# Results for crystals that contain germanium: maximum zone-centre phonon frequency without LO shift and density

MACE was used to calculate maximum zone-centre phonon frequency without LO shift and density at the MACE-MPA-0+D3(BJ) level for 16 crystals that contain germanium, and the table reports the values obtained. The mean atomic mass follows from the chemical formula and is therefore not an output of the calculations.

```
crystal                max. phonon at Γ, no LO shift (cm⁻¹)  density (g/cm³)  mean atomic mass (u)
RuGe (P2_13)                                          290.8             10.2                  86.8
GePbP2 (R3m)                                          386.0              5.4                  85.4
Ge2AsP (Cm)                                           319.4              4.8                  62.8
Hf3GeO8 (Cmmm)                                        778.0              8.6                  61.3
Ba2SiGeN4 (I-4)                                       835.7              6.0                  53.9
HfGeO4 (P-4m2)                                        722.6              8.3                  52.5
HfGeSn2O8 (P2/m)                                      752.2              7.3                  51.4
La2Ag2Ge3O10 (I4/mmm)                                 780.2              7.0                  51.3
HfSi2GeO8 (C2)                                       1030.8              3.8                  36.3
ZnGe3O7 (C2)                                          845.9              5.3                  35.9
KGaGeO4 (P6_3)                                        918.1              3.6                  35.1
SiGe2SnO8 (P3m1)                                     1106.2              2.6                  35.0
MgZnGe2O6 (R3)                                        669.0              5.5                  33.1
Si2GeSnO8 (Cmm2)                                      891.1              5.5                  31.3
Mg4SiGeO8 (F-43m)                                     763.8              3.9                  23.3
GeC3O8 (C2)                                          1150.8              3.6                  19.7
```

In general, where the mean atomic mass is higher, the maximum zone-centre phonon frequency without LO shift is lower. Compare Ba2SiGeN4 (mean atomic mass 53.9 u, maximum zone-centre phonon frequency without LO shift 835.7 cm⁻¹) with MgZnGe2O6 (mean atomic mass 33.1 u, maximum zone-centre phonon frequency without LO shift 669.0 cm⁻¹). Here the crystal with the higher mean atomic mass has the higher maximum zone-centre phonon frequency without LO shift. HfSi2GeO8 and Mg4SiGeO8 also run counter to the tendency. Of the two, HfSi2GeO8 has the higher mean atomic mass (36.3 u versus 23.3 u), while its maximum zone-centre phonon frequency without LO shift is higher (1030.8 cm⁻¹ versus 763.8 cm⁻¹).